Listed below are the minimum direct gaps of 10 crystals that contain zinc, as calculated with HSE06@PBE in GPAW. All structures were first relaxed with PBE+D3(BJ), and these relaxed structures were used here. The column for mean atomic mass comes straight from the formula of each crystal, not from the calculations.

```
crystal,structure,mean atomic mass (u),minimum direct gap (eV)
ZnCl2,I-42d,45,5.427
ZnCd2Br6,P-3m1,86,3.873
ZnCdI2Br2,Pmm2,99,3.004
ZnSnBr6,R3,83,2.988
ZnSn3O4,I4mm,61,2.607
ZnHgI4,P-4m2,129,2.491
CaZnSn2O4,I4mm,51,2.453
ZnCd2SnO4,Pmm2,59,2.383
ZnSnO2,I4mm,54,2.050
ZnSn7O8,Cm,64,1.597
```

Of all entries, ZnCl2 has the largest minimum direct gap (5.427 eV) and ZnSn7O8 the smallest (1.597 eV). No clear connection between minimum direct gap and mean atomic mass can be seen in these data. Of the entries, 6 contain tin. Their mean minimum direct gap is 2.346 eV, while the remaining crystals average 3.699 eV.

Calculations of this kind do not show whether all of these crystals can be made. Some of them exist only on paper.